# Calculated maximum shift of a host atom and outward shift of the neighbours for point defects in crystals that contain niobium

The table below holds calculated values of maximum shift of a host atom and outward shift of the neighbours for 12 point defects in crystals that contain niobium. All of them come from PET-OMat-S runs in UPET.

| crystal | crystal structure | defect | max. shift of a host atom (Å) | mean outward shift of neighbours (Å) |
|---|---|---|---|---|
| TiNbMoSi6 | P2 | Nb vacancy, cell of 35 atoms | 0.170 | -0.1 |
| NbPt2Si3 | Pmc2_1 | Pt vacancy (10-fold site), cell of 23 atoms | 0.193 | -0.1 |
| Ti3NbCo8 | P-4m2 | Ti vacancy (next to 12 Co, 2 Nb and 2 Ti), cell of 23 atoms | 0.278 | 0.0 |
| NbAlCo2 | Heusler | Co-on-Nb antisite, cell of 32 atoms | 0.039 | 0.0 |
| TiNbCN | P4/mmm | Ti-on-Nb antisite, cell of 32 atoms | 0.037 | 0.0 |
| ZrHfNb2O8 | I-42m | Hf-on-Nb antisite, cell of 24 atoms | 0.116 | 0.0 |
| NbW3 | Cmmm | W-on-Nb antisite, cell of 36 atoms | 0.019 | 0.0 |
| Ti3NbAl2C2 | P3m1 | Nb-on-Ti antisite (site 3 of 3), cell of 32 atoms | 0.038 | 0.0 |
| ZrNb2CN2 | I4/mmm | N-on-C antisite, cell of 30 atoms | 0.079 | 0.0 |
| TiTaNbC3 | P3m1 | Nb-on-Ti antisite, cell of 24 atoms | 0.030 | 0.0 |
| NbAlRu2 | P4/mmm | Ru-on-Nb antisite, cell of 32 atoms | 0.134 | 0.0 |
| TaNbO5 | P2/m | O vacancy (site 1 of 6), cell of 27 atoms | 0.375 | 0.1 |

Knowing the maximum shift of a host atom tells us little about the outward shift of the neighbours here. The O vacancy in TaNbO5 has the largest maximum shift of a host atom in the table, 0.375 Å, and the W-on-Nb antisite in NbW3 the smallest, 0.019 Å.